# Calculated density and effective hole mass of crystals that contain iodine

For 18 crystals that contain iodine, the table reports the density and effective hole mass. All entries come from r2SCAN+D3(BJ) calculations that we run in VASP 6.6.1.

```
crystal,structure,density (g/cm³),hole mass (mₑ)
TeI2,rutile,4.306,0.9
ZrIN,Pmmn,5.291,0.4
AsI3,R-3,4.904,1.3
Be2IBr3,Cm,3.683,2.6
SbI3,P6_3,4.791,4.3
TeI,C2/m,5.397,1.1
SeI2,rutile,4.390,1.3
AsTeI,P3m1,5.723,0.5
Bi2Se2ICl,Pmn2_1,6.642,0.8
BiI,C2/m,6.821,0.5
PbI2,CdI2 type,5.943,1.0
SnPbI6,R3,5.335,1.0
BiSbI6,P312,5.303,1.1
Be4I5Br3,P1,3.933,2.9
CuI,P3m1,6.061,0.7
BiSbS2I2,Pmn2_1,5.870,0.7
Bi4S4I3Cl,Pm,6.388,0.9
BiIO,Pnma,7.609,0.8
```

Of all entries, SbI3 shows the largest effective hole mass, at 4.3 mₑ, while ZrIN shows the smallest effective hole mass, at 0.4 mₑ. The effective hole mass and the density run in opposite directions: where the effective hole mass is larger, the density is usually lower. Compared with ZrIN, Bi4S4I3Cl has a larger effective hole mass (0.9 mₑ against 0.4 mₑ), yet a higher density (6.388 g/cm³ against 5.291 g/cm³), contrary to the trend. We find a further counterexample in TeI and TeI2. With 1.1 mₑ, TeI has the larger effective hole mass, while TeI2 reaches 0.9 mₑ. The density of TeI, however, is higher, at 5.397 g/cm³ compared with 4.306 g/cm³ for TeI2.